Effective hole mass and band gap of crystals of two elements

The effective hole mass and band gap shown for these 11 crystals of two elements come from LDA calculations run in GPAW. Structural relaxation preceded these calculations and used r2SCAN+D3(BJ).

| crystal | structure | hole mass (mₑ) | band gap (eV) |
|---|---|---|---|
| CuI | P3m1 | 0.6 | 1.367 |
| GeSe2 | Ibam | 1.4 | 0.672 |
| HCl | Cmc2_1 | 1.5 | 5.364 |
| BeCl2 | Ibam | 2.9 | 6.119 |
| BeBr2 | Ibam | 2.6 | 4.940 |
| BeI2 | Ibam | 2.2 | 3.874 |
| SiP2 | Pbam | 0.6 | 1.079 |
| TeI | C2/m | 0.9 | 0.500 |
| GaTe | C2/m | 0.3 | 0.868 |
| PtO2 | CdI2 type | 2.4 | 1.190 |
| SO2 | Aea2 | 1.9 | 2.384 |

As a rule, the band gap is larger where the effective hole mass is larger, with some exceptions. PtO2 runs against this: its effective hole mass is larger than that of HCl (2.4 mₑ against 1.5 mₑ), yet its band gap is smaller (1.190 eV against 5.364 eV). For the 3 crystals that contain beryllium, the mean band gap comes to 4.978 eV. For the others it comes to 1.678 eV. At 6.119 eV, the band gap of BeCl2 is the largest in the table. That of TeI, at 0.500 eV, is the smallest.

The band gaps from LDA are usually smaller than those found by measurement.